The density of states near the Fermi level and formation energy shown here for 14 crystals that contain hafnium were obtained by calculation, with PBE as the method and CP2K as the program. The mean atomic mass is not a calculated result. It follows directly from the formula.

| crystal | DOS within 0.2 eV of the Fermi level (states/eV per atom) | mean atomic mass (u) | formation energy (eV/atom) |
|---|---|---|---|
| SrHf7 (Pmm2) | 0.9 | 167.13 | 0.280 |
| HfVW (Imma) | 1.2 | 137.76 | -0.148 |
| HfPd2 (I4/mmm) | 0.6 | 130.44 | -0.840 |
| HfPd5 (F-43m) | 0.7 | 118.43 | -0.393 |
| HfSi (Cmmm) | 0.5 | 103.29 | -0.509 |
| HfVGa4 (Pmmm) | 0.5 | 84.72 | -0.160 |
| HfAlCu2 (P4mm) | 0.5 | 83.14 | -0.222 |
| Hf3TiC3N (R3m) | 0.1 | 79.17 | -1.271 |
| HfNbPb2O6 (Pmm2) | 0.4 | 78.18 | -2.248 |
| ZrHf2NbN4 (P2/m) | 0.4 | 74.64 | -1.672 |
| HfNiSi2 (Pmma) | 0.4 | 73.34 | -0.489 |
| HfMo2N3 (P-3m1) | 0.5 | 68.74 | -0.718 |
| HfTi2PbO6 (R32) | 0.4 | 57.74 | -2.490 |
| HfTiH4 (R-3m) | 0.4 | 38.40 | -0.484 |

No crystal in the table exceeds SrHf7 in formation energy, which reaches 0.280 eV/atom there, and none falls below HfTi2PbO6, at -2.490 eV/atom. The formation energy and the density of states near the Fermi level tend to move together. A higher formation energy usually comes with a higher density of states near the Fermi level, but not in every case. One exception is HfTiH4 compared with HfPd2. Although the formation energy of HfTiH4 is higher, at -0.484 eV/atom against -0.840 eV/atom, its density of states near the Fermi level of 0.4 states/eV per atom is lower than the 0.6 states/eV per atom of HfPd2. The mean formation energy is -1.415 eV/atom for the 3 crystals that contain titanium and -0.647 eV/atom for all the others.